Maximum atomic spin moment and band gap on the k-point mesh of crystals of space group P4/mbm from calculation

For 9 crystals of space group P4/mbm, the maximum atomic spin moment and band gap on the k-point mesh given in the table were obtained from r2SCAN calculations performed with VASP 6.6.1. The crystal structures used in these calculations had previously been relaxed at the PBE+U level. A gap below 0.1 eV counts as zero.

| crystal | max. spin moment of an atom (μB) | gap on the k-point mesh (eV) |
|---|---|---|
| RbK2CrF7 | 2.0 | 0.4 |
| RbK2FeF5 | 3.7 | 2.2 |
| RbNa2NiF5 | 1.7 | 1.0 |
| KNa2NiF5 | 1.7 | 1.0 |
| CsNa2NiF5 | 1.7 | 1.0 |
| Na3VF7 | 1.0 | 0.8 |
| K3MnF7 | 2.8 | 2.3 |
| Rb3CoF5 | 2.7 | 2.0 |
| Cs2RbCoF5 | 2.7 | 2.0 |

A larger band gap on the k-point mesh is mostly found in crystals whose maximum atomic spin moment is also larger. This trend does not hold for every pair, however. Of RbK2CrF7 and RbNa2NiF5, RbK2CrF7 has the larger maximum atomic spin moment (2.0 μB against 1.7 μB), yet its band gap on the k-point mesh (0.4 eV) is smaller than that of RbNa2NiF5 (1.0 eV). The largest maximum atomic spin moment in the table is found for RbK2FeF5, at 3.7 μB, and the smallest for Na3VF7, at 1.0 μB.